Calculated values of the electron affinity, ionisation energy and band gap for 8 films with (11-20) faces that contain chlorine are collected in the table. The calculations used HSE06 in VASP. The crystal structures were relaxed beforehand with PBEsol, a different method from the one used for these values.

```
crystal          crystal structure    film  electron affinity (eV)  ionisation energy (eV)  band gap (eV)
Mg2AsCl(11-20)                 R3m   6.5 Å                    3.71                    5.03          1.316
Cd2AsCl(11-20)                P3m1   4.4 Å                    3.40                    5.96          2.550
Cd2PCl(11-20)                 P3m1   4.3 Å                    3.32                    6.12          2.806
LiAgCl2(11-20)                 R3m   6.0 Å                    3.08                    7.44          4.364
CuCl(11-20)               wurtzite   3.7 Å                    2.64                    5.96          3.324
LiCuBrCl(11-20)               P3m1   9.7 Å                    2.53                    6.41          3.886
Tl2BrCl(11-20)                R-3m   4.5 Å                    1.87                    6.38          4.517
Li2BrCl(11-20)                P3m1  16.0 Å                    1.57                    8.06          6.483
```

A higher ionisation energy mostly goes with a larger band gap in this table. The tendency does not hold for Cd2PCl(11-20) and CuCl(11-20): Cd2PCl(11-20) has the higher ionisation energy, 6.12 eV against 5.96 eV, but a smaller band gap, 2.806 eV against 3.324 eV. The ionisation energy ranges from 5.03 eV for Mg2AsCl(11-20) to 8.06 eV for Li2BrCl(11-20). Grouping the crystals helps here: the 3 that contain lithium have a mean ionisation energy of 7.30 eV, the rest a mean of 5.89 eV.